## Minimum optical phonon frequency, elastic constant C44 and shear modulus of crystals that contain titanium

I calculated the minimum optical phonon frequency, elastic constant C44 and shear modulus of 11 crystals that contain titanium with SevenNet-l3i5, using SevenNet, and collected the results in the table below.

| crystal | structure | min. optical phonon at Γ (cm⁻¹) | C44 (GPa) | shear modulus (GPa) |
|---|---|---|---|---|
| Ti2SnPbO6 | R-3 | -49.0 | 19 | 30.80 |
| TiSiO4 | P6_3mc | 16.2 | 21 | 24.25 |
| TiTaMo6 | P4/mmm | 109.5 | 31 | 40.65 |
| TiTaNbN3 | I4mm | 81.0 | 49 | 78.87 |
| NaLaTiO4 | I4mm | 62.6 | 56 | 55.88 |
| LaScTiAlO6 | R3 | 114.7 | 58 | 64.60 |
| TiSnPb2O6 | Fm-3m | -108.2 | 62 | 66.69 |
| TiNbCo4 | F-43m | 58.5 | 84 | 67.87 |
| Ba3Ti2TaO9 | P4/mmm | 61.0 | 90 | 85.10 |
| HfTi2N3 | P-3m1 | 123.9 | 153 | 130.98 |
| Hf2TiC2N | P-3m1 | 98.0 | 158 | 148.86 |

In this table Hf2TiC2N reaches the highest shear modulus, 148.86 GPa, while TiSiO4 has the lowest shear modulus, 24.25 GPa. Most crystals with a higher shear modulus also come out with a higher elastic constant C44. Against this tendency, the elastic constant C44 of TiTaNbN3 (49 GPa) is lower than that of LaScTiAlO6 (58 GPa), although TiTaNbN3 has a higher shear modulus (78.87 GPa against 64.60 GPa). The 3 crystals that contain nitrogen have a mean shear modulus of 119.57 GPa, the others one of 54.48 GPa. In this table, a negative frequency stands for an imaginary one. An imaginary frequency means that the structure is not stable in this form.